We ran PBEsol calculations in VASP for 10 crystals of four elements. The table gives the resulting linear thermal expansion coefficient at 300 K, entropy at 298 K, band gap and bulk modulus for each of them.

```
crystal,structure,linear thermal expansion at 300 K (×10⁻⁶/K),entropy at 298 K (J/(K·mol of atoms)),band gap (eV),bulk modulus (GPa)
Nb4Fe4SbAs3,P-43m,6.51,25.87,0.476,201
MgSnB2O6,R-3,6.76,13.18,3.838,147
LuY3Pt4Sb4,P-43m,9.38,38.84,0.252,112
LiZnPtSn,F-43m,15.73,37.25,0.000,109
Cu2HgSiS4,I-42m,7.55,31.59,0.501,85
Mg2AgPdSb2,P-4m2,14.20,36.83,0.000,77
Ga2BSbAs2,I-4m2,4.56,31.20,0.000,76
SnPbSeS,R3m,20.27,45.99,0.709,57
Li2ZnSnS4,I-42m,8.66,27.47,1.766,45
SrCaMg4Sb4,C2/m,13.77,37.04,0.775,42
```

At the top of the range, the entropy at 298 K of SnPbSeS is highest, at 45.99 J/(K·mol of atoms). At the bottom sits MgSnB2O6, with 13.18 J/(K·mol of atoms). The linear thermal expansion coefficient at 300 K and the entropy at 298 K follow each other fairly well. A larger linear thermal expansion coefficient at 300 K usually means a higher entropy at 298 K. An exception to this trend shows up with MgSnB2O6 and Ga2BSbAs2. Although MgSnB2O6 has the larger linear thermal expansion coefficient at 300 K of the two (6.76 ×10⁻⁶/K against 4.56 ×10⁻⁶/K), its entropy at 298 K is lower, at 13.18 J/(K·mol of atoms) against 31.20 J/(K·mol of atoms).